The following table gives the calculated distance to the site's neighbours, maximum atomic spin moment and change in volume per atom for each of 7 point defects in crystals that contain oxygen. All values were obtained with PBE in the unnamed code.

```json
[
  {"crystal": "Zn2SnO4", "crystal structure": "spinel", "defect": "6.25% N", "mean distance to neighbours (Å)": 2.06, "max. spin moment of an atom (μB)": 0.42, "change in volume (%)": 0.16},
  {"crystal": "TiTaO4", "crystal structure": "I4_1md", "defect": "25% Mn", "mean distance to neighbours (Å)": 2.12, "max. spin moment of an atom (μB)": 3.90, "change in volume (%)": 0.49},
  {"crystal": "Nb2O5", "crystal structure": "Pbam", "defect": "N-doped, cell of 28 atoms", "mean distance to neighbours (Å)": 1.88, "max. spin moment of an atom (μB)": 0.49, "change in volume (%)": 4.85},
  {"crystal": "PbSbClO2", "crystal structure": "Cmcm", "defect": "Cu-doped, cell of 30 atoms", "mean distance to neighbours (Å)": 1.98, "max. spin moment of an atom (μB)": 0.58, "change in volume (%)": -0.94},
  {"crystal": "TaNb2BiO10", "crystal structure": "Amm2", "defect": "Mo-doped, cell of 28 atoms", "mean distance to neighbours (Å)": 1.86, "max. spin moment of an atom (μB)": 0.14, "change in volume (%)": 0.82},
  {"crystal": "CaSb2O6", "crystal structure": "P-31m", "defect": "2.08% N", "mean distance to neighbours (Å)": 2.09, "max. spin moment of an atom (μB)": 0.67, "change in volume (%)": 0.28},
  {"crystal": "TiO2", "crystal structure": "Pnnm", "defect": "N-doped, −1.5% biaxial strain in the (100) plane, cell of 48 atoms", "mean distance to neighbours (Å)": 2.01, "max. spin moment of an atom (μB)": 0.55, "change in volume (%)": 0.36}
]
```

On the whole, crystals with a larger maximum atomic spin moment also have a larger distance to the site's neighbours. One exception is Cu-doped PbSbClO2. Its maximum atomic spin moment of 0.58 μB exceeds the 0.42 μB of Zn2SnO4 with 6.25% N, while its distance to the site's neighbours, at 1.98 Å, is smaller than that of Zn2SnO4 with 6.25% N, at 2.06 Å. Among these crystals, TiTaO4 with 25% Mn has the largest maximum atomic spin moment and Mo-doped TaNb2BiO10 the smallest.